Maximum zone-centre phonon frequency without LO shift, shear modulus, minimum optical phonon frequency and volume per atom across crystals that contain tungsten

What follows are the calculated maximum zone-centre phonon frequency without LO shift, shear modulus, minimum optical phonon frequency and volume per atom of 7 crystals that contain tungsten. The method was PBE, and the program was the unnamed code.

<table>
<tr><th>crystal</th><th>structure</th><th>max. phonon at Γ, no LO shift (cm⁻¹)</th><th>shear modulus (GPa)</th><th>min. optical phonon at Γ (cm⁻¹)</th><th>volume per atom (Å³)</th></tr>
<tr><td>AlWMo2N4</td><td>Cm</td><td>767</td><td>58.91</td><td>101.63</td><td>12.52</td></tr>
<tr><td>HfW3O8</td><td>P2/m</td><td>729</td><td>110.98</td><td>65.16</td><td>11.75</td></tr>
<tr><td>TaW3O8</td><td>P2/m</td><td>683</td><td>137.28</td><td>90.62</td><td>11.43</td></tr>
<tr><td>Ta5W2C7</td><td>R-3m</td><td>671</td><td>195.81</td><td>43.09</td><td>11.00</td></tr>
<tr><td>AlW2</td><td>P4_2/mnm</td><td>457</td><td>122.21</td><td>50.43</td><td>15.41</td></tr>
<tr><td>WMo</td><td>Cmme</td><td>247</td><td>134.28</td><td>101.66</td><td>15.97</td></tr>
<tr><td>ReW3</td><td>P2/m</td><td>209</td><td>145.58</td><td>104.42</td><td>15.85</td></tr>
</table>

There is a clear tendency here. The minimum optical phonon frequency is usually higher when the volume per atom is larger. The tendency does not hold for AlW2 and TaW3O8. Of the two, AlW2 has the larger volume per atom, at 15.41 Å³ compared with 11.43 Å³. But its minimum optical phonon frequency of 50.43 cm⁻¹ is lower than the 90.62 cm⁻¹ of TaW3O8. WMo has the largest volume per atom in the table. The smallest belongs to Ta5W2C7.